**Table of band gaps for crystals of space group Cc**

Here are band gaps for 10 crystals of space group Cc. The calculations used PBE and were carried out in GPAW. The crystal structures were relaxed with PBEsol before these calculations. Unlike the other columns, the mean atomic mass needs no calculation. It is fixed by the formula.

| crystal | band gap (eV) | mean atomic mass (u) |
|---|---|---|
| RuWN2 | 0.0 | 78.2 |
| LiAsSe2 | 0.5 | 60.0 |
| Ge2SnN4 | 0.9 | 45.7 |
| Al2GaSb3 | 1.0 | 81.5 |
| Al2GaAs3 | 1.5 | 58.1 |
| Al2GaP3 | 1.6 | 36.1 |
| Na4SnO3 | 1.9 | 32.3 |
| Li2CS2O | 1.9 | 17.7 |
| Ge2SiN4 | 2.7 | 32.8 |
| Al2S3 | 2.9 | 30.0 |

The band gap ranges from 0.0 eV for RuWN2 to 2.9 eV for Al2S3. Where the mean atomic mass is higher, the band gap is usually smaller. Al2GaSb3 and LiAsSe2 run against this tendency. The mean atomic mass of Al2GaSb3 is higher, at 81.5 u against 60.0 u. Yet its band gap is larger, at 1.0 eV against 0.5 eV. In Al2GaP3 1.6 eV, Al2GaAs3 1.5 eV, Al2GaSb3 1.0 eV, one element goes down its group of the periodic table. The band gap decreases steadily along the series.

Expect the PBE band gaps to be somewhat low. Measured gaps are usually larger.